## Calculated elastic constant C33, elastic constant C11, formation energy and elastic constant C44 of crystals of space group R3m that contain germanium

For 13 crystals of space group R3m that contain germanium, I calculated the elastic constant C33, elastic constant C11, formation energy and elastic constant C44 with PET-OMat-S as implemented in UPET. The results are collected in the following table.

| crystal | C33 (GPa) | C11 (GPa) | formation energy (eV/atom) | C44 (GPa) |
|---|---|---|---|---|
| GeSn2N4 | 383.1 | 328.2 | 0.1716 | 92 |
| Si9Ge | 178.5 | 170.7 | 0.0075 | 53 |
| Si7Ge2C | 201.7 | 152.2 | 0.2101 | 53 |
| SiGe3C | 197.8 | 143.4 | 0.4576 | 50 |
| Zn2AuIrGe2 | 120.9 | 126.9 | −0.1565 | 13 |
| Si2Ge2Sn | 127.8 | 117.5 | 0.0979 | 36 |
| Si2Ge7Sn | 127.5 | 114.7 | 0.0489 | 35 |
| CaMgSi2Ge2 | 88.6 | 112.7 | −0.1830 | 27 |
| CaSiGe | 109.8 | 111.3 | −0.4181 | 40 |
| Si3Ge5Sn2 | 123.1 | 110.0 | 0.0842 | 33 |
| HfTiGe | 170.7 | 107.5 | −0.1437 | 73 |
| CuGeAsSe | 116.6 | 99.0 | −0.1498 | 26 |
| GeSn4Te4S | 29.8 | 55.5 | −0.2604 | 12 |

There is a general tendency for the formation energy to be higher when the elastic constant C33 is higher. This does not hold for HfTiGe and Si3Ge5Sn2. Although the elastic constant C33 of HfTiGe is higher (170.7 GPa compared with 123.1 GPa), its formation energy of −0.1437 eV/atom is lower than the 0.0842 eV/atom of Si3Ge5Sn2. Of the crystals in the table, SiGe3C has the highest formation energy (0.4576 eV/atom) and CaSiGe the lowest (−0.4181 eV/atom). I should add that these results say nothing about whether each crystal can actually be made. Some have not been made and exist only on paper.